For 8 crystals that contain copper, the density and volume per atom were calculated with PBEsol using Quantum ESPRESSO 7.5 and are given below.

```
crystal              density (g/cm³)  volume per atom (Å³)
Al5Ni2CuRu2 (P2/m)               6.9                  12.5
ScZrCu2 (P4/mmm)                 6.6                  16.6
Al4CoCu (P4/mmm)                 4.2                  15.1
Al2CuIrRu2 (P4/mmm)             10.9                  13.0
CsCuSnN2 (P-4m2)                 5.9                  19.5
TiNbCu2 (P4mm)                   7.8                  14.2
Cu5Pt (P4/mmm)                  11.9                  12.0
CsCuO (I4/mmm)                   5.0                  23.5
```

With 11.9 g/cm³, Cu5Pt shows the highest density. Al4CoCu shows the lowest, with 4.2 g/cm³. A higher density mostly goes with a smaller volume per atom. The trend does not hold for CsCuSnN2 and Al4CoCu. Although the density of CsCuSnN2 is higher (5.9 g/cm³ versus 4.2 g/cm³), its volume per atom, 19.5 Å³, is larger than that of Al4CoCu, 15.1 Å³. CsCuSnN2 is the denser of the two despite its larger volume per atom, because its mean atomic mass is higher: 68.64 u against 38.40 u for Al4CoCu.